**Crystals that contain tungsten: density, c-axis product of resistivity and mean free path, Fermi velocity and volume per atom**

Here are 6 crystals that contain tungsten with their density, c-axis product of resistivity and mean free path, Fermi velocity and volume per atom. These values come from r2SCAN calculations run in the unnamed plane-wave code.

| crystal | density (g/cm³) | c-axis product of resistivity and mean free path (×10⁻¹⁶ Ω m²) | mean Fermi velocity (×10⁵ m/s) | volume per atom (Å³) |
|---|---|---|---|---|
| WP (NiAs type) | 12.348 | 7.141 | 7.2 | 14.4 |
| RhW (P4/mmm) | 16.272 | 8.687 | 7.9 | 14.6 |
| WGeC2 (P-4m2) | 9.098 | 11.363 | 5.6 | 12.8 |
| Al2PtW (P4/mmm) | 12.343 | 7.434 | 7.0 | 14.6 |
| TaAl2W (P4/mmm) | 10.948 | 9.845 | 5.3 | 15.9 |
| WGe (WC type) | 13.436 | 14.584 | 5.1 | 15.8 |

On the whole, Fermi velocity and c-axis product of resistivity and mean free path move in opposite directions here. Where the Fermi velocity is higher, the c-axis product of resistivity and mean free path is usually smaller. Compare RhW with WP. Although RhW has the higher Fermi velocity, 7.9 ×10⁵ m/s against 7.2 ×10⁵ m/s, its c-axis product of resistivity and mean free path of 8.687 ×10⁻¹⁶ Ω m² is larger than that of WP, 7.141 ×10⁻¹⁶ Ω m². If you sort by Fermi velocity, RhW comes out on top with 7.9 ×10⁵ m/s and WGe at the bottom with 5.1 ×10⁵ m/s.